The minimum direct gaps of 11 crystals that contain selenium are shown below. They were computed with VASP at the r2SCAN0 level. The calculations used structures relaxed beforehand with HSE06. The mean atomic mass is not a calculated result. It follows from the chemical formula.

```
crystal            mean atomic mass (u)  minimum direct gap (eV)
Zn3Hg2Se4S (R3m)                   94.5                      1.8
GaCuSe2 (I-42d)                    72.8                      2.2
GaInCuAgSe4 (I-4)                  84.0                      1.9
AlAgSe2 (I-42d)                    73.2                      3.3
AlGaAu2Se4 (I-4)                  100.8                      1.6
Al4HgAs4Se (R3m)                   68.7                      2.8
Zn3Cd2Se4S (R3m)                   76.9                      2.8
ZnAl4As4Se (R3m)                   55.2                      3.4
AlGaAg2Se4 (I-4)                   78.5                      2.8
AlGaCu2Se4 (I-4)                   67.5                      2.7
Li2AlGaSe4 (I-4)                   53.3                      4.6
```

The mean atomic mass and the minimum direct gap tend to move in opposite directions. A higher mean atomic mass usually goes with a smaller minimum direct gap. Compare AlAgSe2 and AlGaCu2Se4. The mean atomic mass is 73.2 u for AlAgSe2 and 67.5 u for AlGaCu2Se4. The minimum direct gap is 3.3 eV for AlAgSe2 and 2.7 eV for AlGaCu2Se4. So AlAgSe2 has the higher mean atomic mass but the larger minimum direct gap. The comparison of AlGaAg2Se4 with GaCuSe2 also runs against the tendency. The mean atomic mass of AlGaAg2Se4 is 78.5 u, and that of GaCuSe2 is 72.8 u. The minimum direct gap of AlGaAg2Se4, however, is larger, at 2.8 eV compared with 2.2 eV. The minimum direct gap of Li2AlGaSe4 is 4.6 eV. This is the largest value in the table. The minimum direct gap of AlGaAu2Se4 is the smallest, at 1.6 eV. The series AlGaCu2Se4 2.7 eV, AlGaAg2Se4 2.8 eV, AlGaAu2Se4 1.6 eV shows no steady trend in the minimum direct gap.